Mean nearest-neighbour distance and work function of films with (010) faces that contain silicon

Below are 17 films with (010) faces that contain silicon. The columns give their mean nearest-neighbour distance and work function. These values come from PBE calculations in GPAW.

| crystal | crystal structure | film | mean nearest-neighbour distance (Å) | work function (eV) |
|---|---|---|---|---|
| BaScSiGe(010) | – | 8 Å, Ge at the surface | 2.7531 | 3.32 |
| Sr2ZnPdSi6(010) | Cm | 4.4 Å | 2.6045 | 3.87 |
| NbWSi2Ge2(010) | Amm2 | 7.0 Å | 2.5997 | 4.29 |
| ZrHfSi2(010) | P2_1/m | 3.8 Å | 2.5791 | 3.93 |
| ZrPtSi(010) | Pnma | 3.9 Å | 2.5768 | 4.30 |
| W3MoSi8(010) | Cmmm | 11.8 Å | 2.5706 | 4.47 |
| ZrSi(010) | Pnma | 3.8 Å | 2.5686 | 3.87 |
| WMoSi4(010) | – | 8 Å, Si at the surface | 2.5449 | 4.42 |
| TiWSi2(010) | P-6m2 | 8.9 Å | 2.5405 | 3.84 |
| MoSiGe(010) | P2_1/m | 6.8 Å | 2.5148 | 4.55 |
| TiPtSiGe(010) | Pmc2_1 | 19.6 Å | 2.5111 | 4.77 |
| Pd2SiGe(010) | Pmc2_1 | 12.6 Å | 2.4660 | 4.33 |
| Pt4SiGe(010) | C2/m | 6.0 Å | 2.4385 | 4.93 |
| PdPtSi2(010) | Pmc2_1 | 12.2 Å | 2.4234 | 4.74 |
| PtSi(010) | Pnma | 5.5 Å | 2.4032 | 4.80 |
| NiPtSi2(010) | Pmn2_1 | 5.4 Å | 2.3458 | 5.05 |
| Co2CuAuSi4(010) | – | 12 Å, Au at the surface | 2.3295 | 4.26 |

The work function mostly falls as the mean nearest-neighbour distance grows. A few crystals may break this pattern. An exception: MoSiGe(010) has a mean nearest-neighbour distance of 2.5148 Å, above the 2.3295 Å of Co2CuAuSi4(010). Its work function, 4.55 eV, is larger than the 4.26 eV of Co2CuAuSi4(010). The mean nearest-neighbour distance ranges from 2.3295 Å to 2.7531 Å. The low end is Co2CuAuSi4(010). The high end is BaScSiGe(010).